The table lists Fermi velocity, density and density of states near the Fermi level for 20 crystals that contain platinum, calculated with LDA in GPAW. The mean atomic mass is not a calculated result. It follows from the formula.

\begin{tabular}{lrrrrr}
\hline
crystal & structure & mean Fermi velocity (×10⁵ m/s) & mean atomic mass (u) & density (g/cm³) & DOS within 0.2 eV of the Fermi level (states/eV per atom) \\
\hline
Pt2Si & I4/mmm & 10.733 & 139 & 15.396 & 0.243 \\
AlPt & P4/mmm & 10.275 & 111 & 13.115 & 0.326 \\
PtRhSi & half-Heusler & 9.046 & 109 & 12.498 & 0.322 \\
PtSn2 & fluorite & 8.901 & 144 & 10.988 & 0.341 \\
AgPt & WC type & 8.849 & 151 & 16.511 & 0.384 \\
Ag3Pt & Cu3Au type & 8.476 & 130 & 13.819 & 0.340 \\
MgPtSb & half-Heusler & 8.181 & 114 & 9.432 & 0.400 \\
YPt2Sn & Heusler & 7.276 & 149 & 13.395 & 0.495 \\
AlCuAgPt & Pmmm & 6.907 & 98 & 11.822 & 0.379 \\
CoPtO2 & R-3m & 6.627 & 72 & 12.082 & 0.141 \\
HfPt2Sn & Heusler & 6.431 & 172 & 16.473 & 0.498 \\
NbPt2 & Immm & 6.416 & 161 & 17.619 & 0.521 \\
Pt2W & Immm & 5.806 & 191 & 21.697 & 0.538 \\
CuPt3 & Cmmm & 5.248 & 162 & 19.401 & 0.785 \\
ZnPt3 & Cu3Au type & 4.576 & 163 & 19.046 & 0.827 \\
NbPt & Pmma & 4.277 & 144 & 15.383 & 0.808 \\
HgPt3 & Cu3Au type & 4.036 & 196 & 20.793 & 0.936 \\
CuPt & P4/mmm & 3.854 & 129 & 16.615 & 0.973 \\
Pt3Sn & Cu3Au type & 3.192 & 176 & 18.603 & 0.300 \\
Pt3Pb & Cu3Au type & 3.116 & 198 & 20.043 & 0.276 \\
\hline
\end{tabular}

A higher density tends to go with a higher mean atomic mass. CuPt and YPt2Sn break the pattern. The density of CuPt is higher (16.615 g/cm³ against 13.395 g/cm³), but its mean atomic mass is lower (129 u against 149 u). YPt2Sn is less dense than CuPt despite heavier atoms, because its atoms take up more room: 18.5 Å³ per atom against 12.9 Å³. Density is the mean atomic mass divided by the volume per atom, so the extra room outweighs the extra mass. Density ranges from 9.432 g/cm³ for MgPtSb to 21.697 g/cm³ for Pt2W.